Calculated mean nearest-neighbour distance and density for 16 crystals of space group I-4m2. Method r2SCAN, program unnamed. The mean atomic mass needs no calculation and is given from the formula.

| crystal | mean nearest-neighbour distance (Å) | density (g/cm³) | mean atomic mass (u) |
|---|---|---|---|
| Li2InSbSe4 | 2.782 | 5.26 | 70.79 |
| GeSb2S4 | 2.701 | 4.57 | 63.48 |
| ScGeBiTe4 | 2.940 | 6.25 | 119.57 |
| Ga3AsN2 | 2.068 | 5.93 | 52.02 |
| Sc2GeTe4 | 2.906 | 5.47 | 96.13 |
| In3AsP2 | 2.577 | 5.00 | 80.22 |
| SnPb | 3.153 | 9.00 | 162.95 |
| ReMoB2 | 2.082 | 12.43 | 75.95 |
| GeBi2Te4 | 3.046 | 7.07 | 143.00 |
| ZnBeTeSe | 2.378 | 5.14 | 70.24 |
| GeSb2Se4 | 2.818 | 5.74 | 90.29 |
| In3Sb2As | 2.756 | 5.57 | 110.48 |
| Al3AsN2 | 2.020 | 3.72 | 30.65 |
| GeSb2Te4 | 3.009 | 6.17 | 118.08 |
| In3AsN2 | 2.270 | 6.44 | 74.57 |
| In3SbP2 | 2.622 | 5.10 | 88.03 |

SnPb has the largest mean nearest-neighbour distance in the table, 3.153 Å. Al3AsN2 has the smallest, 2.020 Å. Where the mean atomic mass is higher, the mean nearest-neighbour distance is mostly larger too. Counterexample: mean atomic mass of ReMoB2 is higher than that of GeSb2S4 (75.95 u, 63.48 u), yet the mean nearest-neighbour distance of ReMoB2 is smaller (2.082 Å, 2.701 Å). In3AsP2 against Li2InSbSe4 is a further case. The mean atomic mass of In3AsP2 is higher (80.22 u against 70.79 u), while its mean nearest-neighbour distance, at 2.577 Å, is smaller than the 2.782 Å found for Li2InSbSe4.